**Results for crystals that contain thallium: volume per atom, maximum zone-centre phonon frequency without LO shift, elastic constant C44 and elastic constant C12**

Below are 7 crystals that contain thallium, each with its volume per atom, maximum zone-centre phonon frequency without LO shift, elastic constant C44 and elastic constant C12 as calculated with PET-OMAD-S in UPET.

```
crystal             volume per atom (Å³)  max. phonon at Γ, no LO shift (cm⁻¹)  C44 (GPa)  C12 (GPa)
ZnTl2GeSe4 (I-42m)                25.192                                   271         11       18.7
YTl (CsCl type)                   26.022                                   103         38       58.4
TlHg (CsCl type)                  26.521                                    60          7       31.8
LaTl (CsCl type)                  29.792                                    78         25       57.4
Tl2CdTe4 (I-4)                    35.013                                   153         19       18.8
TlBr (rock salt)                  35.234                                    60          2        8.2
Tl2IBr (P4/mmm)                   38.159                                    65          2       23.6
```

The table shows a tendency for the elastic constant C44 to increase along with the elastic constant C12. The tendency does not hold between TlHg and Tl2CdTe4: the elastic constant C12 is 31.8 GPa for TlHg and 18.8 GPa for Tl2CdTe4, but the elastic constant C44 is 7 GPa for TlHg and 19 GPa for Tl2CdTe4, so TlHg has the lower elastic constant C44.